# Crystals that contain caesium, calculated band gaps

This table holds calculated band gaps of 14 crystals that contain caesium. Method: PBE, program: CP2K. Structures had been relaxed with PBEsol before these calculations. Unlike the other columns, mean atomic mass needs no calculation beyond the formula.

| crystal | structure | mean atomic mass (u) | band gap (eV) |
|---|---|---|---|
| CsLiTa2O6 | P4/mmm | 59.77 | 2.11 |
| Cs2Rb | Fmmm | 117.10 | 0.00 |
| Cs3RbPd2C4 | Cm | 74.51 | 1.60 |
| Cs2SnPbF6 | P4/mmm | 70.57 | 1.88 |
| Cs2LiInCl6 | P4/mmm | 60.03 | 0.94 |
| CsLaNb2O7 | P4/mmm | 51.78 | 1.53 |
| CsAgGe2Cl6 | P4/mmm | 59.87 | 0.00 |
| CsOs2O6 | Fd-3m | 67.71 | 0.00 |
| Cs4SnTe4 | P-43m | 128.97 | 1.26 |
| Cs2ZrI6 | Fm-3m | 124.27 | 1.66 |
| Cs2PdC2 | P-3m1 | 79.25 | 1.54 |
| Cs2NaBr3 | P-3m1 | 88.09 | 4.10 |
| CsScNb2O7 | P4/mmm | 43.24 | 0.99 |
| CsRbSnI6 | P4_2/mmc | 122.05 | 0.00 |

No clear trend links the band gap to the mean atomic mass in these crystals. As usual for PBE, the calculated band gaps are likely smaller than measured values. Not every crystal here is known to be makeable. Calculations of this kind cannot settle that, and some of these crystals exist only on paper.